### Table of outward shift of the neighbours, maximum shift of a host atom and defect formation energy for point defects in crystals that contain silicon

The table lists outward shift of the neighbours, maximum shift of a host atom and defect formation energy for 8 point defects in crystals that contain silicon. I calculated every value with SevenNet-0, running SevenNet.

```
crystal,crystal structure,defect,mean outward shift of neighbours (Å),max. shift of a host atom (Å),defect formation energy (eV)
PdPt3Si4,Pm,"Si vacancy (site 2 of 4), cell of 31 atoms",0.028,0.11,0.5
SrSi2,I4_1/amd,"Si vacancy, cell of 29 atoms",0.060,0.11,-0.3
Si5Ge2,R-3m,"Ge-on-Si antisite (site 2 of 5), cell of 42 atoms",0.045,0.05,0.0
Si3Ge3SnC,R3m,"C-on-Si antisite, cell of 32 atoms",-0.323,0.37,1.9
SiGe4,Imma,"Si vacancy, cell of 29 atoms",-0.269,0.36,1.8
CoNiSi4,P4/mmm,"Si vacancy, cell of 23 atoms",0.003,0.12,0.8
SiGe5,P3m1,"Si vacancy, cell of 23 atoms",-0.541,1.96,1.0
LuTaSi2O8,I-4,"O vacancy (site 1 of 2), cell of 23 atoms",-0.194,0.21,5.8
```

Crystals with a larger outward shift of the neighbours mostly have a lower defect formation energy, though not in every case. The O vacancy in LuTaSi2O8 and the Si vacancy in SiGe5 go the other way. The outward shift of the neighbours is −0.194 Å for the O vacancy in LuTaSi2O8 and −0.541 Å for the Si vacancy in SiGe5, so larger for the O vacancy in LuTaSi2O8, but the defect formation energy of the O vacancy in LuTaSi2O8 is higher, 5.8 eV against 1.0 eV.

All defects here are neutral. Their energies refer to atoms exchanged with the pure elements.